This table contains 12 point defects in crystals that contain manganese together with their substitution energy, change in volume per atom and maximum atomic spin moment. None of the values were taken from elsewhere, since I calculated all of them with PBE in Quantum ESPRESSO.

| crystal | crystal structure | defect | substitution energy (eV) | change in volume (%) | max. spin moment of an atom (μB) |
|---|---|---|---|---|---|
| Mn3Cd2O8 | P6_3mc | F-doped, cell of 26 atoms | −0.564 | 1.37 | 3.045 |
| NbMnO4 | Cmmm | Hf-doped, cell of 24 atoms | −5.230 | 1.24 | 3.466 |
| MnSe | NiAs type | Au-doped, cell of 36 atoms | 1.625 | 0.88 | 4.063 |
| Li2NbMn3O8 | C2/m | Ge-doped, cell of 28 atoms | 1.025 | 0.60 | 3.540 |
| MnPtSb | half-Heusler | Pb-doped, cell of 24 atoms | 0.843 | 0.57 | 3.870 |
| CaMn2Sb2 | P-3m1 | Bi-doped, cell of 30 atoms | 0.570 | 0.49 | 3.872 |
| LiMnCoO4 | Imma | V-doped, cell of 28 atoms | −1.293 | 0.32 | 2.539 |
| MnPbO4 | Cmmm | Cr-doped, −1.2% biaxial strain in the (001) plane, cell of 24 atoms | −0.578 | 0.26 | 2.489 |
| CaMnBiAs | I4/mmm | Fe-doped, +3% biaxial strain in the (001) plane, cell of 40 atoms | 0.668 | −0.44 | 3.579 |
| ZrMnO3 | R3c | Ga-doped, cell of 40 atoms | 1.445 | −0.44 | 3.951 |
| MnZn | CsCl type | Cu-doped, cell of 32 atoms | 0.075 | −0.53 | 3.341 |
| Mn3O4 | I4_1/amd | Cu-doped, cell of 28 atoms | 1.445 | −2.37 | 3.723 |

As far as this table shows, the substitution energy does not follow the change in volume per atom in any obvious way. I found the largest change in volume per atom for F-doped Mn3Cd2O8, at 1.37 %, while the smallest belongs to Cu-doped Mn3O4, at −2.37 %.

All defects I considered are neutral. Their energies refer to atoms exchanged with the pure elements.